### Computed maximum gap near the Fermi level and maximum atomic spin moment for a set of point defects in crystals that contain strontium

Below are 7 point defects in crystals that contain strontium with their maximum gap near the Fermi level and maximum atomic spin moment. All values were calculated with r2SCAN+D3(BJ)-ATM using the unnamed code.

```
crystal    crystal structure                        defect  max. gap near the Fermi level (eV)  max. spin moment of an atom (μB)
SrBi2O6                P-31m    Ge-doped, cell of 27 atoms                                 1.6                              0.15
Sr2MgWO6                I4/m  Mg vacancy, cell of 39 atoms                                 3.4                              0.19
SrTiO3      cubic perovskite     N-doped, cell of 40 atoms                                 1.4                              0.55
SrCu2SiS4              I-42m    In-doped, cell of 32 atoms                                 1.4                              0.06
Sr3GeO5                P-43m  Sr vacancy, cell of 35 atoms                                 2.6                              0.89
Sr3V2O8                 R-3m    Na-doped, cell of 26 atoms                                 3.7                              0.16
SrHfO3                I4/mcm    Na-doped, cell of 30 atoms                                 4.7                              0.09
```

The largest maximum atomic spin moment in the table belongs to the Sr vacancy in Sr3GeO5 (0.89 μB), the smallest to In-doped SrCu2SiS4 (0.06 μB). Sorting by maximum atomic spin moment gives no recognisable order in maximum gap near the Fermi level.